The following values of the Fermi velocity and density of states near the Fermi level refer to 14 crystals of space group P4/mmm and were obtained from r2SCAN calculations performed with the unnamed code.

```
crystal  mean Fermi velocity (×10⁵ m/s)  DOS within 0.2 eV of the Fermi level (states/eV per atom)
HfZn2Ga                            7.78                                                      0.260
NbRh                               6.37                                                      0.781
NbRu                               4.70                                                      1.107
InCuAu2                           12.49                                                      0.271
CuPbS2                             5.04                                                      0.554
TaAl2Cu                            6.85                                                      0.243
Al2CoNi                            3.97                                                      0.522
Ta2CoCu                            4.21                                                      0.879
PbBi                              11.67                                                      0.488
AlNiCu2                            5.81                                                      0.445
YInP2                              5.36                                                      0.326
TiNb2Al                            2.72                                                      1.040
Hf2CoCu                            3.56                                                      0.818
NbAl2Ir                            5.10                                                      0.523
```

In general, a higher Fermi velocity goes together with a lower density of states near the Fermi level in this set, although the relation is not strict. An exception is NbRh compared with Al2CoNi: its Fermi velocity is higher, 6.37 ×10⁵ m/s against 3.97 ×10⁵ m/s, yet its density of states near the Fermi level, 0.781 states/eV per atom, is higher than the 0.522 states/eV per atom of Al2CoNi. NbRu is a further exception when compared with Hf2CoCu. Its Fermi velocity is higher (4.70 ×10⁵ m/s, compared with 3.56 ×10⁵ m/s for Hf2CoCu), whereas its density of states near the Fermi level is higher (1.107 states/eV per atom, compared with 0.818 states/eV per atom). A mean density of states near the Fermi level of 0.863 states/eV per atom is found for the 4 entries that contain niobium, compared with 0.481 states/eV per atom for the rest of the table.